**Computed band gaps for crystals that contain aluminium**

Using VASP 6.6.1 at the PBE0 level, the band gaps were worked out for 6 crystals that contain aluminium, as the table shows. All crystal structures had been relaxed beforehand using PBEsol. Unlike the other columns, the mean atomic mass required no calculation beyond the formula.

```
crystal,structure,mean atomic mass (u),band gap (eV)
AlIn3N4,P-43m,53,2.240
GaAlP2,P3m1,40,2.943
Ga3AlN4,P-43m,37,4.386
KAlF4,P4/mbm,24,10.165
YAlO3,P6_3/mmc,33,6.104
AlIn4Sb5,R3m,110,1.114
```

Ranked by band gap, the crystals stood in exactly the opposite sequence to their ranking by mean atomic mass. No crystal in the table exceeded the band gap of KAlF4, which came to 10.165 eV, and none fell below the 1.114 eV of AlIn4Sb5.